**Data for yttrium-doped crystals that contain oxygen: calculated gap between filled and empty levels, substitution energy, change in volume per atom and distance to the site's neighbours**

Listed here are 8 yttrium-doped crystals that contain oxygen with their gap between filled and empty levels, substitution energy, change in volume per atom and distance to the site's neighbours. These are calculated values, obtained with r2SCAN in VASP, not measurements.

| crystal | crystal structure | defect | gap between filled and empty levels (eV) | substitution energy (eV) | change in volume (%) | mean distance to neighbours (Å) |
|---|---|---|---|---|---|---|
| ZrHfO4 | Pc | Y-doped, cell of 24 atoms | 0.000 | 2.691 | 2.3 | 2.2731 |
| ZrHfGe2O8 | P422 | Y-doped, cell of 48 atoms | 0.000 | 2.122 | 1.5 | 2.3232 |
| MgZn3O4 | P3m1 | Y-doped, cell of 32 atoms | 0.000 | -0.257 | 3.8 | 2.1260 |
| MgZn2O3 | P3m1 | Y-doped, cell of 36 atoms | 0.000 | -0.186 | 3.3 | 2.1639 |
| ZrO2 | Pca2_1 | Y-doped, cell of 24 atoms | 0.206 | 2.373 | 2.6 | 2.3075 |
| LaTiNO2 | I2_12_12_1 | Y-doped, cell of 30 atoms | 1.821 | 0.286 | -0.9 | 2.3690 |
| La2O3 | Ia-3 | Y-doped, cell of 40 atoms | 3.818 | -0.260 | -1.2 | 2.3254 |
| LaNbO4 | C2/c | Y-doped, cell of 24 atoms | 4.188 | -0.012 | -3.0 | 2.3976 |

As a rule, crystals with a larger gap between filled and empty levels also have a larger distance to the site's neighbours, though the tendency is not strict. Compare Y-doped ZrO2 with Y-doped ZrHfGe2O8: the gap between filled and empty levels of Y-doped ZrO2 is larger (0.206 eV against 0.000 eV), while its distance to the site's neighbours is smaller (2.3075 Å against 2.3232 Å). This runs against the tendency. Averaged over the 3 crystals that contain lanthanum, the gap between filled and empty levels is 3.276 eV, compared with 0.041 eV for the rest. All defects considered here carry no charge. Their energies refer to atoms exchanged with the pure elements.